For 14 point defects in crystals that contain boron, the table reports the change in volume per atom, distance to the site's neighbours and density of states near the Fermi level. All entries come from r2SCAN calculations that we run in VASP.

```
crystal  crystal structure                      defect  change in volume (%)  mean distance to neighbours (Å)  DOS within 0.4 eV of the Fermi level (states/eV per atom)
LaRu3B2             P6/mmm                     16.7% Y                -0.552                             3.14                                                       0.67
LaB6                 Pm-3m  Ca-doped, cell of 56 atoms                -0.145                             3.04                                                       0.13
HfB2                P6/mmm  Mo-doped, cell of 24 atoms                -1.565                             2.48                                                       0.15
WB2               P6_3/mmc                      25% Ta                 1.559                             2.39                                                       0.25
AlMoB                 Cmcm                      25% Ga                 0.006                             2.34                                                       0.21
V3B2                P4/mbm  Ta-doped, cell of 30 atoms                 1.788                             2.33                                                       0.37
GaB2As3               P3m1                    16.7% Si                -0.172                             2.32                                                       0.19
ReB2              P6_3/mmc                      25% Mo                 0.985                             2.31                                                       0.26
YRu3B2              P6/mmm                     16.7% C                -0.560                             2.12                                                       0.59
Ta5B6                 Cmmm                     8.33% N                 1.296                             2.09                                                       0.26
NbB2                P6/mmm                    12.5% Al                 9.421                             2.03                                                       0.33
ThRu2B2               Fddd                      25% Fe                -3.639                             2.00                                                       0.36
B3AsN2                P3m1   S-doped, cell of 24 atoms                -1.323                             1.98                                                       0.11
LuB2C2              P4/mbm                       25% N                -1.191                             1.53                                                       0.17
```

The distance to the site's neighbours ranges from 1.53 Å for LuB2C2 with 25% N to 3.14 Å for LaRu3B2 with 16.7% Y. Across the table, the change in volume per atom gives no clear indication of the distance to the site's neighbours.